**Results for crystals of 5 elements: band gap and mean nearest-neighbour distance**

For 7 crystals of 5 elements we calculated the band gap and mean nearest-neighbour distance with rVV10 in the unnamed plane-wave code, and the results are in the table below.

```
crystal                band gap (eV)  mean nearest-neighbour distance (Å)
LuNbSiGeO8 (I-4m2)               2.8                                1.780
ScGeSnSbS5 (P3m1)                0.7                                2.700
ScGeSnSbSe5 (P3m1)               0.5                                2.818
ScGeSnSbTe5 (P3m1)               0.5                                3.008
WSnTeSeS2 (P3m1)                 0.0                                2.633
Au2Bi2PNCl2 (R3m)                0.0                                2.509
Sc2GaInGe4Te10 (P3m1)            0.0                                2.910
```

ScGeSnSbTe5 comes out with the largest mean nearest-neighbour distance, at 3.008 Å, while LuNbSiGeO8 has the smallest mean nearest-neighbour distance, at 1.780 Å. Sorting by mean nearest-neighbour distance does not bring the band gap into any recognisable order. Replacing one element by the next one down its group raises the mean nearest-neighbour distance each time (ScGeSnSbS5 2.700 Å, ScGeSnSbSe5 2.818 Å, ScGeSnSbTe5 3.008 Å).